Using revPBE+D3(BJ) as implemented in CP2K, we computed the minimum direct gap and volume per atom of 9 crystals that contain chlorine. The table below summarizes these values.

```
crystal     structure  minimum direct gap (eV)  volume per atom (Å³)
Rb2SnPbCl6     P4/mmm                     1.34                35.400
Ba2PCl           R-3m                     1.26                34.863
BiTeCl         P6_3mc                     1.18                31.553
AuBiCl4          Cmmm                     0.93                28.353
LaCl3          P6_3/m                     4.59                25.998
CdCl2            R-3m                     3.68                24.575
Na4BrCl3        Pm-3m                     5.18                22.864
AlCl3            C2/m                     5.20                21.454
BiClO          P4/nmm                     2.71                18.644
```

The largest volume per atom in the table belongs to Rb2SnPbCl6 (35.400 Å³), and the smallest belongs to BiClO (18.644 Å³). As a rule, though not without exceptions, a larger volume per atom goes along with a smaller minimum direct gap in this set. Compare Rb2SnPbCl6 with AuBiCl4. The volume per atom is larger for Rb2SnPbCl6 (35.400 Å³ against 28.353 Å³), but the minimum direct gap of Rb2SnPbCl6 is larger (1.34 eV against 0.93 eV).